# Table of effective electron mass, effective hole mass and electron affinity for sheets that contain gallium

Calculated effective electron mass, effective hole mass and electron affinity for 6 sheets that contain gallium. Method: PBEsol. Code: GPAW.

```
crystal       electron mass (mₑ)  hole mass (mₑ)  electron affinity (eV)
Ga2SeS                     0.207             3.2                    3.84
Ga8Te2Se5S                 0.180             0.3                    3.84
Ga2TeSe                    0.153             0.2                    3.93
Ga7InSe8                   0.159             3.2                    3.95
Ga3In3Te2Se4               0.171             0.3                    4.05
GaSBr                      0.639             0.4                    4.89
```

In this table, electron affinity does not track effective electron mass in any visible way.